Calculated band gap, density of states near the Fermi level, work function and surface energy of films that contain indium

The following table contains calculated band gap, density of states near the Fermi level, work function and surface energy for 12 films that contain indium. The calculations used PBEsol as implemented in the unnamed plane-wave code.

| crystal | crystal structure | film | band gap (eV) | DOS within 0.2 eV of the Fermi level (states/eV per atom) | work function (eV) | surface energy (J/m²) |
|---|---|---|---|---|---|---|
| InNi3(0001) | P6_3/mmc | 6.2 Å | 0.00 | 1.364 | 4.80 | 1.77 |
| Ti2InNi2(100) | P4_2/mnm | 6.8 Å | 0.00 | 1.103 | 4.02 | 2.17 |
| Nb8In(100) | I4/mmm | 19.7 Å | 0.00 | 1.052 | 3.98 | 2.72 |
| V2In(110) | I4/mmm | 11.2 Å | 0.00 | 1.035 | 4.55 | 2.03 |
| Ti2InC(11-20) | P6_3/mmc | 6.2 Å | 0.00 | 0.860 | 3.56 | 2.42 |
| La2InNi2(100) | P4/mbm | 15.0 Å | 0.00 | 0.743 | 2.70 | 1.21 |
| InAgSn(010) | Amm2 | 3.5 Å | 0.00 | 0.641 | 4.09 | 0.60 |
| InNiAg(100) | I4mm | 6.3 Å | 0.00 | 0.600 | 4.34 | 1.17 |
| In4Ni(110) | Ccce | 10.9 Å | 0.00 | 0.543 | 4.01 | 0.77 |
| In4CuAg(100) | I422 | 6.8 Å | 0.00 | 0.419 | 4.18 | 0.65 |
| InAuSn(0001) | R-3m | 15.3 Å | 0.00 | 0.417 | 4.18 | 0.49 |
| RbIn2Au4(101) | I4/mcm | 6.0 Å | 0.00 | 0.350 | 3.47 | 0.65 |

The surface energy ranges from 0.49 J/m² for InAuSn(0001) to 2.72 J/m² for Nb8In(100). The density of states near the Fermi level and the surface energy tend to increase together across the table. InNi3(0001) and Ti2InC(11-20) are one exception. InNi3(0001) has the higher density of states near the Fermi level of the two, 1.364 states/eV per atom compared with 0.860 states/eV per atom, while its surface energy, 1.77 J/m², is lower than that of Ti2InC(11-20), 2.42 J/m². In addition, InAgSn(010) has a higher density of states near the Fermi level than In4Ni(110) (0.641 states/eV per atom and 0.543 states/eV per atom, respectively) but a lower surface energy (0.60 J/m² and 0.77 J/m², respectively), which constitutes a further exception.